We calculated the effective electron mass and band gap for 20 crystals that contain yttrium with LDA in SIESTA 5.4.2, and the results are listed below. Keep in mind that the structures were first relaxed with r2SCAN, and only then were the values calculated with another method. Unlike the other columns, the mean atomic mass is not calculated from the crystal structure but from the formula alone.

```json
[
  {"crystal": "YIn4N5 (I4/m)", "electron mass (mₑ)": 0.103, "band gap (eV)": 0.5, "mean atomic mass (u)": 61.82},
  {"crystal": "YIn2N3 (C2/c)", "electron mass (mₑ)": 0.129, "band gap (eV)": 0.9, "mean atomic mass (u)": 60.09},
  {"crystal": "Y3In2N5 (Immm)", "electron mass (mₑ)": 0.131, "band gap (eV)": 0.8, "mean atomic mass (u)": 56.64},
  {"crystal": "YGa2N3 (C2/c)", "electron mass (mₑ)": 0.172, "band gap (eV)": 1.6, "mean atomic mass (u)": 45.06},
  {"crystal": "Ba2YInSe5 (Cmc2_1)", "electron mass (mₑ)": 0.195, "band gap (eV)": 1.1, "mean atomic mass (u)": 97.03},
  {"crystal": "YSc3In4N8 (P3m1)", "electron mass (mₑ)": 0.196, "band gap (eV)": 1.1, "mean atomic mass (u)": 49.69},
  {"crystal": "Y6ScInN8 (P2/m)", "electron mass (mₑ)": 0.216, "band gap (eV)": 0.4, "mean atomic mass (u)": 50.33},
  {"crystal": "Y2In3BN6 (Cm)", "electron mass (mₑ)": 0.228, "band gap (eV)": 0.6, "mean atomic mass (u)": 51.43},
  {"crystal": "Y2GaIn3N6 (Cm)", "electron mass (mₑ)": 0.236, "band gap (eV)": 0.9, "mean atomic mass (u)": 56.34},
  {"crystal": "Y2ScInN4 (Cmme)", "electron mass (mₑ)": 0.279, "band gap (eV)": 0.7, "mean atomic mass (u)": 49.20},
  {"crystal": "Y2Sc4AlGaN8 (P1)", "electron mass (mₑ)": 0.279, "band gap (eV)": 0.4, "mean atomic mass (u)": 35.40},
  {"crystal": "Y2ScInN4 (Cccm)", "electron mass (mₑ)": 0.283, "band gap (eV)": 0.7, "mean atomic mass (u)": 49.20},
  {"crystal": "Y3AlInN5 (Imm2)", "electron mass (mₑ)": 0.317, "band gap (eV)": 0.8, "mean atomic mass (u)": 47.86},
  {"crystal": "Y2ScAlInN5 (Imm2)", "electron mass (mₑ)": 0.325, "band gap (eV)": 0.7, "mean atomic mass (u)": 43.46},
  {"crystal": "Y2Sc2AlInN6 (P2/m)", "electron mass (mₑ)": 0.357, "band gap (eV)": 0.7, "mean atomic mass (u)": 41.13},
  {"crystal": "YSc2InN4 (C2/m)", "electron mass (mₑ)": 0.422, "band gap (eV)": 0.8, "mean atomic mass (u)": 43.71},
  {"crystal": "Y2Ge2O7 (C2/m)", "electron mass (mₑ)": 0.437, "band gap (eV)": 3.9, "mean atomic mass (u)": 39.55},
  {"crystal": "Y2Hf2O7 (C2/m)", "electron mass (mₑ)": 0.476, "band gap (eV)": 4.3, "mean atomic mass (u)": 58.80},
  {"crystal": "Y2Si2O7 (C2/m)", "electron mass (mₑ)": 0.539, "band gap (eV)": 4.7, "mean atomic mass (u)": 31.45},
  {"crystal": "YNbO4 (P2/c)", "electron mass (mₑ)": 1.871, "band gap (eV)": 3.3, "mean atomic mass (u)": 40.97}
]
```

Of all the crystals in the table, YNbO4 has the largest effective electron mass, 1.871 mₑ, and YIn4N5 has the smallest, 0.103 mₑ. There is a tendency here: a larger effective electron mass usually goes along with a lower mean atomic mass. Here is one case that does not fit: the effective electron mass is 0.476 mₑ for Y2Hf2O7 and 0.172 mₑ for YGa2N3, while the mean atomic mass is 58.80 u for Y2Hf2O7 and 45.06 u for YGa2N3, so Y2Hf2O7 has the higher mean atomic mass of the two.

Expect the LDA band gaps to be somewhat smaller than measured band gaps.